For 8 films with (100) faces, density of states near the Fermi level and work function were calculated with HSE06 using the unnamed plane-wave code. The results are given below. The geometries were taken from a previous relaxation with r2SCAN.

<table>
<tr><th>crystal</th><th>crystal structure</th><th>film</th><th>DOS within 0.2 eV of the Fermi level (states/eV per atom)</th><th>work function (eV)</th></tr>
<tr><td>Nb8Sn(100)</td><td>I4/mmm</td><td>9.8 Å</td><td>0.84</td><td>3.8</td></tr>
<tr><td>Ta6Nb(100)</td><td>C2/m</td><td>15.4 Å</td><td>1.01</td><td>4.1</td></tr>
<tr><td>ThOsSi3(100)</td><td>I4mm</td><td>10.5 Å</td><td>0.29</td><td>4.2</td></tr>
<tr><td>YPd2Ge2(100)</td><td>I4/mmm</td><td>6.3 Å</td><td>0.65</td><td>4.2</td></tr>
<tr><td>ThAu2Si2(100)</td><td>I4/mmm</td><td>6.5 Å</td><td>0.40</td><td>4.4</td></tr>
<tr><td>ThPt2B2C(100)</td><td>I4/mmm</td><td>7.6 Å</td><td>0.50</td><td>4.5</td></tr>
<tr><td>RuB2(100)</td><td>Pmmn</td><td>5.7 Å</td><td>0.22</td><td>5.2</td></tr>
<tr><td>Ca2CuCl2O2(100)</td><td>I4/mmm</td><td>7.6 Å</td><td>0.21</td><td>5.3</td></tr>
</table>

- Of all entries, Ta6Nb(100) shows the highest density of states near the Fermi level (1.01 states/eV per atom) and Ca2CuCl2O2(100) the lowest (0.21 states/eV per atom).
- Work function and density of states near the Fermi level tend to move in opposite directions here. Crystals with a larger work function mostly show a lower density of states near the Fermi level.
- The tendency does not hold for ThPt2B2C(100) compared with ThOsSi3(100). With work function values of 4.5 eV and 4.2 eV, their densities of states near the Fermi level are 0.50 states/eV per atom and 0.29 states/eV per atom, so the density of states near the Fermi level of ThPt2B2C(100) is higher.